Here are calculated values for 14 crystals that contain gallium, covering longitudinal speed of sound, shear modulus and Debye temperature, obtained with PET-MAD-S 1.6 using UPET 0.3.1.

| crystal | structure | longitudinal speed of sound (km/s) | shear modulus (GPa) | elastic Debye temperature (K) |
|---|---|---|---|---|
| Mg10GaTl | C2 | 4.321 | 17 | 273.88 |
| YGaN2 | Cm | 5.941 | 50 | 414.49 |
| AlGaBiSb | Pmm2 | 3.740 | 26 | 223.03 |
| AlGaRh2 | Heusler | 5.638 | 88 | 428.63 |
| Y3ScGa2N6 | Cm | 6.246 | 45 | 410.33 |
| Ga3In2N5 | R3m | 6.410 | 78 | 488.48 |
| AlGa3SbAs3 | Pmm2 | 4.738 | 38 | 315.37 |
| Al2GaSb3 | I-4m2 | 4.318 | 27 | 258.78 |
| Al3Ga2P4N | Imm2 | 7.161 | 58 | 527.59 |
| GaIn2Sb2As | Pm | 3.793 | 24 | 220.50 |
| Al7Ga2As6P3 | Cm | 5.894 | 42 | 400.18 |
| Al3Ga2InPN5 | Cm | 7.627 | 86 | 606.48 |
| Li4Mg8GaAg3 | Pm-3m | 4.993 | 32 | 375.05 |
| Al2GaIn4As7 | C2 | 4.486 | 31 | 278.70 |

The longitudinal speed of sound is highest for Al3Ga2InPN5, at 7.627 km/s, and lowest for AlGaBiSb, at 3.740 km/s. Crystals with a higher longitudinal speed of sound tend to have a higher Debye temperature as well, though the trend is not strict. This does not hold for Y3ScGa2N6 and AlGaRh2: the longitudinal speed of sound of Y3ScGa2N6 is higher (6.246 km/s compared with 5.638 km/s), but its Debye temperature is lower, 410.33 K against 428.63 K. For the 5 crystals that contain nitrogen, the mean longitudinal speed of sound is 6.677 km/s. The rest of the table averages 4.658 km/s.